The table below collects the ionisation energy and band gap of 11 films that contain selenium, all of them calculated with PBE in GPAW.

| crystal | crystal structure | film | ionisation energy (eV) | band gap (eV) |
|---|---|---|---|---|
| MgZnSeS(11-20) | P3m1 | 4.0 Å | 6.4 | 3.10 |
| In2Se3(110) | Imm2 | 7.7 Å | 6.0 | 1.49 |
| ZnSe(11-20) | – | 8 Å, Se at the surface | 5.9 | 2.08 |
| HgSe(10-10) | P3_221 | 12.4 Å | 5.7 | 1.34 |
| CdSe(110) | zinc blende | 13.1 Å | 5.7 | 1.12 |
| Mg3Te2Se(10-10) | P6_3mc | 11.7 Å | 5.7 | 2.16 |
| Zn3Te2Se(10-10) | – | 11 Å, Se at the surface | 5.5 | 1.41 |
| Na3PSe4(100) | P-42_1c | 11.0 Å | 5.4 | 1.49 |
| Al4TeSeC2(11-20) | – | 7 Å, Se at the surface | 4.9 | 0.95 |
| Ge2Sn2Te3Se(010) | Cm | 10.8 Å | 4.7 | 0.61 |
| Pb3TeSe2(100) | Immm | 4.5 Å | 4.6 | 1.13 |

Comparing the band gap with the ionisation energy, one finds that the two mostly rise together, a larger band gap going with a higher ionisation energy in most of the table. A departure from this tendency is seen for Na3PSe4(100) and CdSe(110). Of the two, Na3PSe4(100) has the larger band gap, 1.49 eV compared with 1.12 eV, whereas its ionisation energy, 5.4 eV, is lower than the 5.7 eV of CdSe(110). The highest ionisation energy in the table belongs to MgZnSeS(11-20) and the lowest to Pb3TeSe2(100), the two values being 6.4 eV and 4.6 eV.